Crystals of space group R-3c: calculated density, mean nearest-neighbour distance and density of states near the Fermi level

Using PBEsol in GPAW, we calculate the density, mean nearest-neighbour distance and density of states near the Fermi level for each of 8 crystals of space group R-3c. The table shows the values.

```
crystal,density (g/cm³),mean nearest-neighbour distance (Å),DOS within 0.2 eV of the Fermi level (states/eV per atom)
NiH3,4.3,1.570,0.18
Zr3O,6.9,2.244,0.44
Fe2S3,5.2,2.217,0.60
Fe2Se3,7.4,2.349,0.66
Fe2O3,6.2,1.880,0.78
Li2I3,4.6,2.834,0.98
NiBr3,5.6,2.422,0.98
Li2Cl3,2.2,2.423,1.11
```

Of all entries, Li2I3 shows the largest mean nearest-neighbour distance (2.834 Å) and NiH3 the smallest mean nearest-neighbour distance (1.570 Å). Crystals with a larger mean nearest-neighbour distance mostly have a higher density of states near the Fermi level as well. The tendency does not hold for Zr3O and Fe2O3. Although Zr3O has the larger mean nearest-neighbour distance of the two, 2.244 Å against 1.880 Å, its density of states near the Fermi level of 0.44 states/eV per atom is lower than the 0.78 states/eV per atom of Fe2O3. The series Fe2O3 1.880 Å, Fe2S3 2.217 Å, Fe2Se3 2.349 Å replaces one element by the next one down the group, and each step raises the mean nearest-neighbour distance.